Calculated minimum direct gap and mean nearest-neighbour distance of crystals that contain copper

This table holds 14 crystals that contain copper. For each one it gives the minimum direct gap and mean nearest-neighbour distance, as calculated with PBEsol in VASP.

```
crystal     structure  minimum direct gap (eV)  mean nearest-neighbour distance (Å)
AlCuF4           Cmmm                     0.57                               1.8630
ScAlCu2O4        P312                     2.20                               1.8780
CuIO3            P6_3                     1.32                               1.8789
CuAgO          P4_322                     0.29                               1.8984
ScCuW2O8           P2                     1.00                               1.8987
Cu2S            Pn-3m                     1.37                               2.1115
Ga2Cu2SeS3         C2                     0.66                               2.2892
TiCu2HgS4       I-42m                     0.44                               2.3084
Cu2AgCl3        I-4m2                     0.30                               2.3362
CuSbS2            R3m                     1.17                               2.3415
CuBr         P6_3/mmc                     0.41                               2.3552
Ti2GaCuS6          R3                     0.39                               2.3590
CaCu2GeSe4      I-42m                     0.67                               2.4500
RbHfCu3Se4      P-43m                     1.31                               2.5515
```

The mean nearest-neighbour distance does not follow the minimum direct gap in any clear way here.